## Comparing crystals of space group P4/mmm by effective electron mass, volume per atom and band gap

Below you will find 14 crystals of space group P4/mmm. Their effective electron mass, volume per atom and band gap were calculated with LDA, and VASP 6.6.1 was the program used.

| crystal | electron mass (mₑ) | volume per atom (Å³) | band gap (eV) |
|---|---|---|---|
| KLaHf2O6 | 0.54 | 13.3 | 3.399 |
| SrCaZr2O6 | 0.48 | 13.6 | 3.277 |
| SrCaHf2O6 | 0.46 | 13.3 | 3.617 |
| BaSrHf2O6 | 0.45 | 13.7 | 3.587 |
| LuAl2BiO6 | 0.33 | 9.9 | 2.511 |
| Tl2IBr | 0.28 | 36.2 | 1.093 |
| HfSnPb2O6 | 0.27 | 13.4 | 2.447 |
| CaSn2PbO6 | 0.27 | 13.0 | 1.895 |
| Mg2ZrHfO6 | 0.24 | 13.1 | 0.721 |
| RbKPb2Cl6 | 0.22 | 33.5 | 1.514 |
| Ba4Sn5PbO15 | 0.21 | 13.6 | 1.242 |
| CsPbBr2F | 0.20 | 32.3 | 1.447 |
| CsPbBrCl2 | 0.17 | 35.5 | 1.223 |
| YAl5N6 | 0.12 | 9.4 | 0.357 |

Among these crystals, KLaHf2O6 has the largest effective electron mass (0.54 mₑ). The smallest value, 0.12 mₑ, is found for YAl5N6. Next, compare band gap and effective electron mass. In this table, a larger band gap usually goes along with a larger effective electron mass.

Exceptions do occur, such as RbKPb2Cl6 compared with Tl2IBr. With 1.514 eV against 1.093 eV, RbKPb2Cl6 has the larger band gap, but its effective electron mass (0.22 mₑ) is smaller than that of Tl2IBr (0.28 mₑ). The 3 crystals that contain strontium have a mean effective electron mass of 0.46 mₑ. For the others, the mean is 0.26 mₑ.